Table of outward shift of the neighbours, maximum shift of a host atom and density of states near the Fermi level for point defects in crystals that contain tungsten

Listed below are 11 point defects in crystals that contain tungsten with their outward shift of the neighbours, maximum shift of a host atom and density of states near the Fermi level. These are calculated values, obtained with PBE+D3(BJ) in VASP.

```
crystal,crystal structure,defect,mean outward shift of neighbours (Å),max. shift of a host atom (Å),DOS within 0.4 eV of the Fermi level (states/eV per atom)
VWMo2Se8,P-6m2,"Se vacancy (site 2 of 4), cell of 35 atoms",0.42,1.55,0.21
Ta2W2Te3Se5,P3m1,"Te-on-W antisite (next to 6 Se), cell of 36 atoms",0.22,0.29,0.43
WMoTe4,P2_1/m,"Te vacancy (site 2 of 4), cell of 23 atoms",0.11,0.14,0.39
W2MoSnS8,P3m1,"S-on-W antisite (site 1 of 2), cell of 36 atoms",0.07,0.12,0.14
NbW3S8,Pmm2,"W vacancy (site 2 of 3), cell of 23 atoms",0.05,0.11,0.24
NbWS4,R3m,"W vacancy, cell of 23 atoms",0.04,0.09,0.65
NbW3SeS7,Pm,"S vacancy (site 7 of 7), cell of 23 atoms",-0.05,0.09,0.21
TaW3S8,Pmm2,"W vacancy (site 3 of 3), cell of 23 atoms",0.02,0.08,0.54
TaWMo2Se8,P3m1,"Se vacancy (site 6 of 8), cell of 35 atoms",0.01,0.08,0.26
NbW2MoS8,P-6m2,"S vacancy (site 2 of 4), cell of 35 atoms",0.06,0.07,0.21
TaWSe2S2,P3m1,"W-on-Ta antisite, cell of 24 atoms",-0.03,0.05,0.29
```

The maximum shift of a host atom is largest for the Se vacancy in VWMo2Se8 and smallest for the W-on-Ta antisite in TaWSe2S2, at 1.55 Å and 0.05 Å. Crystals with a larger outward shift of the neighbours tend, on the whole, to have a larger maximum shift of a host atom as well. This does not hold for the S vacancy in NbW2MoS8 and the S vacancy in NbW3SeS7. The outward shift of the neighbours of the S vacancy in NbW2MoS8 is larger, at 0.06 Å against -0.05 Å, but its maximum shift of a host atom is smaller, at 0.07 Å against 0.09 Å. The mean maximum shift of a host atom is 0.09 Å for the 7 crystals that contain sulfur, against 0.52 Å for the rest.